# Calculated mean nearest-neighbour distance and density of crystals of three elements

Below are calculated mean nearest-neighbour distance and density for 10 crystals of three elements. The method throughout is MACE-MPA-0+D3(BJ), and the code is MACE 0.3.16. Keep in mind that the mean atomic mass is fixed by the formula and is not an output of the calculations.

| crystal | structure | mean atomic mass (u) | mean nearest-neighbour distance (Å) | density (g/cm³) |
|---|---|---|---|---|
| CrTeO6 | Pm | 34 | 1.74 | 3.876 |
| K2SiF6 | Fm-3m | 24 | 1.98 | 2.722 |
| LaInO3 | Pnma | 60 | 2.21 | 7.092 |
| Zn4TeS3 | P-43m | 61 | 2.39 | 4.646 |
| Ga2SbP | Pmn2_1 | 73 | 2.43 | 5.000 |
| SiSn3S8 | C2/m | 53 | 2.43 | 4.179 |
| Cs2CdF4 | I4/mmm | 65 | 2.45 | 4.965 |
| Al4SbAs3 | P-43m | 57 | 2.48 | 3.932 |
| InTlP2 | R3m | 95 | 2.57 | 5.979 |
| In2CdSe4 | I-4 | 94 | 2.63 | 5.431 |

Of all the entries, In2CdSe4 has the largest mean nearest-neighbour distance, at 2.63 Å, and CrTeO6 has the smallest, at 1.74 Å. On the whole, the mean atomic mass goes up as the mean nearest-neighbour distance goes up. Expect some exceptions. Take Al4SbAs3 (mean nearest-neighbour distance 2.48 Å, mean atomic mass 57 u) and Ga2SbP (mean nearest-neighbour distance 2.43 Å, mean atomic mass 73 u). The first has the larger mean nearest-neighbour distance, but its mean atomic mass is lower, which goes against the trend.